## Crystals that contain nitrogen, effective electron mass and minimum direct gap

For 7 crystals that contain nitrogen, effective electron mass and minimum direct gap were calculated with RPBE in SIESTA, and the table gives the results. The crystal structures were relaxed beforehand with r2SCAN. The mean atomic masses are fixed by the formulas and were not calculated.

| crystal | structure | mean atomic mass (u) | electron mass (mₑ) | minimum direct gap (eV) |
|---|---|---|---|---|
| Si3N4 | P31c | 20.0 | 0.7 | 4.79 |
| SiGe5N8 | Pm | 35.9 | 0.3 | 2.73 |
| Ge3N4 | P31c | 39.1 | 0.3 | 2.41 |
| LaTiNO2 | Pmma | 46.6 | 0.5 | 0.83 |
| LaZrNO2 | Pmma | 55.2 | 0.5 | 1.45 |
| Sn3N4 | P31c | 58.9 | 0.1 | 0.42 |
| LaHfNO2 | Pmma | 72.7 | 0.6 | 1.42 |

Minimum direct gap ranges from 0.42 eV for Sn3N4 to 4.79 eV for Si3N4. Mean atomic mass and minimum direct gap tend to move in opposite directions in this table. LaZrNO2 and LaTiNO2 go against this tendency. The mean atomic mass of LaZrNO2 is 55.2 u and that of LaTiNO2 is 46.6 u, but the minimum direct gap of LaZrNO2, 1.45 eV, is larger than that of LaTiNO2, 0.83 eV. For the 3 crystals that contain lanthanum, the minimum direct gap averages 1.23 eV. The remaining crystals average 2.59 eV. In the series Si3N4 4.79 eV, Ge3N4 2.41 eV, Sn3N4 0.42 eV, one element moves down its group and the minimum direct gap falls each time. Not all of these crystals are necessarily possible to make, which these calculations cannot show, and some exist only on paper.